Results for crystals of space group Pmmn: formation energies

Using CP2K 2026.2, the formation energies of 19 crystals of space group Pmmn were calculated with PBE. The results are tabulated below. No calculation is involved in the mean atomic mass, which is fixed by the formula.

```
crystal   formation energy (eV/atom)  mean atomic mass (u)
ZrTiGe2                       -0.541                 71.09
Ni4SiGe                       -0.350                 55.91
ZrHfSe4                       -1.065                 97.60
SnPbTeS                       -0.400                121.39
InSb                          -0.002                118.29
ZrTiO4                        -3.101                 33.85
SrCo2AsP                      -0.673                 62.28
Ag3Sn                         -0.002                110.58
ZnPbTeS                       -0.333                108.06
ZrTiSe4                       -1.098                 75.83
ScBO3                         -2.912                 20.75
Pt4SiGe                       -0.301                146.84
GaSb                           0.038                 95.74
InBO3                         -1.813                 34.73
CaTi2O5                       -3.126                 26.98
HfTiGe2                       -0.466                 92.90
CdPbTeS                       -0.399                119.82
V2S5                          -0.556                 37.45
HfTaN2                        -1.514                 96.86
```

In general, the formation energy is higher where the mean atomic mass is higher. Not all crystals follow this pattern. For ZrHfSe4, the mean atomic mass is 97.60 u and thus higher than the 55.91 u of Ni4SiGe, while the formation energy of ZrHfSe4 (-1.065 eV/atom) is lower than that of Ni4SiGe (-0.350 eV/atom). Values of formation energy of 0.038 eV/atom for GaSb and -1.514 eV/atom for HfTaN2 are found, despite nearly equal values of mean atomic mass of 95.74 u and 96.86 u. The formation energy is highest for GaSb and lowest for CaTi2O5, with values of 0.038 eV/atom and -3.126 eV/atom respectively.